### Calculated mean nearest-neighbour distance, density and formation energy for crystals that contain hafnium

For 8 crystals that contain hafnium, the mean nearest-neighbour distance, density and formation energy given here come from r2SCAN calculations run in the unnamed plane-wave code.

| crystal | structure | mean nearest-neighbour distance (Å) | density (g/cm³) | formation energy (eV/atom) |
|---|---|---|---|---|
| HfSi2 | Immm | 2.681 | 8.182 | −0.2882 |
| ZrHfW2Si4 | Pm | 2.555 | 9.936 | −0.3798 |
| Hf2Co4Si3Ge | Amm2 | 2.345 | 9.335 | −0.6102 |
| HfTa2Nb2C5 | Cm | 2.233 | 11.451 | −0.8179 |
| ZrHf3Mo2N6 | R3 | 2.242 | 10.964 | −1.1466 |
| ZrHfN2 | R-3m | 2.262 | 10.443 | −1.9243 |
| MgHfO3 | R3c | 2.034 | 7.333 | −3.4382 |
| Zr2HfTiO8 | Cmm2 | 2.023 | 6.114 | −3.5919 |

The mean nearest-neighbour distance of HfSi2, 2.681 Å, is the largest mean nearest-neighbour distance listed, while that of Zr2HfTiO8, 2.023 Å, is the smallest mean nearest-neighbour distance. As a rule, though not strictly, formation energies and mean nearest-neighbour distances rise together in this table. HfTa2Nb2C5 and ZrHfN2 go against this tendency: HfTa2Nb2C5 has the higher formation energy (−0.8179 eV/atom against −1.9243 eV/atom), yet its mean nearest-neighbour distance is smaller (2.233 Å against 2.262 Å).